### A table of surface energy and mean nearest-neighbour distance for films that contain molybdenum

Below are the surface energy and mean nearest-neighbour distance of 11 films that contain molybdenum. They come from PBEsol calculations in GPAW 26.7.0.

```
crystal         crystal structure    film  surface energy (J/m²)  mean nearest-neighbour distance (Å)
MoSiC2(11-20)                 R3m   9.3 Å                   2.08                                 1.90
HfNb2MoC4(010)               C2/m   4.7 Å                   3.37                                 2.13
AlMoB(001)                   Cmcm   7.7 Å                   3.06                                 2.14
MoP(10-10)              NiAs type  11.1 Å                   1.70                                 2.39
MoAsP(010)                 Cmc2_1   5.7 Å                   1.21                                 2.40
WMoSi4(100)                  C2/m  11.7 Å                   2.72                                 2.55
HfMoAs4(010)                   Cm  10.1 Å                   1.65                                 2.55
W2MoSi6(100)                 C2/m  15.7 Å                   2.75                                 2.56
In2WMoAs2(010)               C2/m   8.3 Å                   1.12                                 2.61
W6Mo(110)                    C2/m   8.7 Å                   3.80                                 2.61
TaMo(010)                    Cmmm  13.8 Å                   2.80                                 2.72
```

The surface energy does not follow the mean nearest-neighbour distance in any clear way here.